### Calculated volume per atom and lattice parameter c for crystals of space group Ama2 that contain gold

Each of the 6 crystals of space group Ama2 that contain gold in this table has its volume per atom and lattice parameter c given, calculated with PBEsol in VASP.

| crystal | volume per atom (Å³) | c (Å) |
|---|---|---|
| Zr2TaAu | 19.12 | 7.555 |
| ZrTa2Au | 18.23 | 7.397 |
| Ag2AuSn | 18.26 | 5.962 |
| Cu2AuSn | 15.67 | 5.709 |
| AuPd2Sn | 16.49 | 5.641 |
| Ni2AuSn | 14.47 | 5.373 |

The lattice parameter c ranges from 5.373 Å for Ni2AuSn up to 7.555 Å for Zr2TaAu. Crystals with a larger lattice parameter c mostly have a larger volume per atom too. Ag2AuSn and ZrTa2Au are one counterexample. The lattice parameter c of ZrTa2Au (7.397 Å) is larger than that of Ag2AuSn (5.962 Å), but the volume per atom of ZrTa2Au (18.23 Å³) is smaller than that of Ag2AuSn (18.26 Å³).